The table lists the mean nearest-neighbour distance, density and formation energy of 7 crystals of space group Pnma, calculated with r2SCAN in VASP.

\begin{tabular}{lrrr}
\hline
crystal & mean nearest-neighbour distance (Å) & density (g/cm³) & formation energy (eV/atom) \\
\hline
TiAl & 2.7268 & 3.88 & -0.4260 \\
TiGe & 2.5709 & 6.27 & -0.6356 \\
Cr3C & 2.0313 & 7.30 & 0.1136 \\
AuAsS & 2.3049 & 7.40 & 0.0141 \\
Mo3C & 2.1796 & 9.69 & 0.0228 \\
TaSi & 2.4960 & 11.43 & -0.4163 \\
W3C & 2.1752 & 17.92 & 0.1746 \\
\hline
\end{tabular}

Where the mean nearest-neighbour distance is larger, the formation energy is mostly lower. Although TiAl has a larger mean nearest-neighbour distance than TiGe (2.7268 Å and 2.5709 Å), its formation energy of −0.4260 eV/atom is higher than the −0.6356 eV/atom of TiGe.

Moving one element down its group gives the series Cr3C 0.1136 eV/atom, Mo3C 0.0228 eV/atom, W3C 0.1746 eV/atom, along which the formation energy shows no consistent direction. Averaged over the 3 crystals that contain carbon, the formation energy is 0.1037 eV/atom. Over the other crystals it is −0.3659 eV/atom.